### Crystals of space group P2_1/c and their longitudinal speed of sound and lattice parameter a

The calculations cover 8 crystals of space group P2_1/c. They were run with r2SCAN in the unnamed plane-wave code. The table collects the resulting longitudinal speed of sound and lattice parameter a.

| crystal | longitudinal speed of sound (km/s) | a (Å) |
|---|---|---|
| RbCOF3 | 3.0 | 5.6887 |
| ZnP4 | 5.9 | 5.0261 |
| CdP4 | 5.3 | 5.2884 |
| RbSeCF3 | 2.3 | 5.8562 |
| NiPtAs4 | 5.3 | 5.8844 |
| HfGeO4 | 7.0 | 5.4986 |
| HgP4 | 3.9 | 5.5073 |
| ZrO2 | 7.3 | 5.1543 |

The highest longitudinal speed of sound in the table is that of ZrO2. The lowest is that of RbSeCF3. A larger lattice parameter a usually means a lower longitudinal speed of sound in this table. The link is a tendency, not an exact one. Compare NiPtAs4 with RbCOF3. The lattice parameter a of NiPtAs4 is larger, 5.8844 Å against 5.6887 Å. But the longitudinal speed of sound of NiPtAs4 is higher, 5.3 km/s against 3.0 km/s. The lattice parameter a of HfGeO4 is 5.4986 Å, and that of HgP4 is 5.5073 Å. These are close. The longitudinal speed of sound is not: 7.0 km/s for HfGeO4, 3.9 km/s for HgP4.